# Mean nearest-neighbour distance and Poisson's ratio of crystals that contain selenium

This table holds calculated mean nearest-neighbour distance and Poisson's ratio for 7 crystals that contain selenium. The method was PET-OMat-S+D3(BJ), and the program UPET. Unlike the other columns, the mean atomic mass was not calculated but derived from the formula.

<table>
<tr><th>crystal</th><th>mean nearest-neighbour distance (Å)</th><th>mean atomic mass (u)</th><th>Poisson's ratio</th></tr>
<tr><td>SeS5 (C2)</td><td>2.10</td><td>39.9</td><td>0.23</td></tr>
<tr><td>Ga2In4Se3S3 (Cm)</td><td>2.55</td><td>77.7</td><td>0.27</td></tr>
<tr><td>Hg2SeS (Cc)</td><td>2.59</td><td>128.1</td><td>0.38</td></tr>
<tr><td>ZrHfSn4Se4S8 (Cm)</td><td>2.60</td><td>73.2</td><td>0.26</td></tr>
<tr><td>GeSn2Se5S (Cm)</td><td>2.61</td><td>81.9</td><td>0.30</td></tr>
<tr><td>GeSn2Se6 (C2/m)</td><td>2.65</td><td>87.1</td><td>0.30</td></tr>
<tr><td>BaSe3 (P4/mbm)</td><td>2.86</td><td>93.6</td><td>0.28</td></tr>
</table>

The highest Poisson's ratio in the table is that of Hg2SeS, at 0.38, and the lowest is that of SeS5, at 0.23. As a tendency, the crystals whose Poisson's ratio is higher also show a higher mean atomic mass. An exception is found in GeSn2Se5S and BaSe3: the Poisson's ratio of GeSn2Se5S is higher (0.30 against 0.28), but its mean atomic mass of 81.9 u is lower than the 93.6 u of BaSe3.